This brief records the minimum direct gap, ionisation energy and electron affinity calculated for 8 films that contain nitrogen. All values came from revTPSS calculations run in VASP 6.6.1. Structure relaxation had been done earlier with PBEsol.

| crystal | crystal structure | film | minimum direct gap (eV) | ionisation energy (eV) | electron affinity (eV) |
|---|---|---|---|---|---|
| KCSN(010) | Pbcm | 6.6 Å | 4.6 | 6.198 | 1.58 |
| Si3N4(0001) | – | 7 Å, N at the surface | 2.1 | 5.787 | 3.72 |
| Si2GeN4(010) | P2_1/m | 6.0 Å | 1.8 | 6.204 | 4.36 |
| Si15Sb2N18(0001) | – | 7 Å, Sb at the surface | 1.6 | 5.270 | 3.66 |
| YSc2InN4(100) | I-4m2 | 11.6 Å | 1.1 | 3.644 | 2.54 |
| Y2Sc2InN5(010) | Immm | 7.0 Å | 0.8 | 3.581 | 2.87 |
| AlIn2N3(010) | Imm2 | 5.1 Å | 0.7 | 4.621 | 4.31 |
| InN(110) | zinc blende | 10.6 Å | 0.5 | 5.190 | 4.74 |

The minimum direct gap was largest for KCSN(010), with 4.6 eV, and smallest for InN(110), with 0.5 eV. A higher ionisation energy tended to go with a larger minimum direct gap. Against this, InN(110) had a higher ionisation energy than YSc2InN4(100) (5.190 eV and 3.644 eV), while its minimum direct gap was smaller (0.5 eV and 1.1 eV). The 4 crystals that contain indium had a mean minimum direct gap of 0.8 eV. The others had a mean of 2.5 eV. For KCSN(010) the ionisation energy was 6.198 eV and the minimum direct gap 4.6 eV. For Si2GeN4(010) the ionisation energy was close, at 6.204 eV, but the minimum direct gap was 1.8 eV.